### Calculated volume per atom and minimum optical phonon frequency for crystals of space group Cmmm

SevenNet was used with SevenNet-l3i5 to calculate volume per atom and minimum optical phonon frequency. The calculations cover 9 crystals of space group Cmmm. The table below gives the results. Unlike the other values, the mean atomic mass requires no calculation. The formula determines it.

```
crystal     volume per atom (Å³)  min. optical phonon at Γ (cm⁻¹)  mean atomic mass (u)
HfTi2Pb3O9                 13.21                             -196                    69
Zr2HfPb3O9                 14.76                             -124                    75
TiSnO4                     11.68                              -97                    38
InBiF4                     21.74                              -57                    67
MgZnBr4                    28.00                              -53                    68
LaAl2Ni                    20.33                               63                    63
HfSnO4                     12.71                              115                    60
ZrSnO4                     13.02                              127                    46
MnGeO4                      9.85                              135                    32
```

Sorting by mean atomic mass gives a rough picture of the minimum optical phonon frequency. Crystals with a higher mean atomic mass mostly have a lower minimum optical phonon frequency. Compare LaAl2Ni with TiSnO4. The mean atomic mass is 63 u for LaAl2Ni and 38 u for TiSnO4, so it is higher for LaAl2Ni. The minimum optical phonon frequency is 63 cm⁻¹ for LaAl2Ni and -97 cm⁻¹ for TiSnO4, which is higher for LaAl2Ni. The minimum optical phonon frequency ranges from -196 cm⁻¹ for HfTi2Pb3O9 to 135 cm⁻¹ for MnGeO4.

The phonon table lists imaginary frequencies as negative numbers. Where such a value appears, the structure is not stable as given.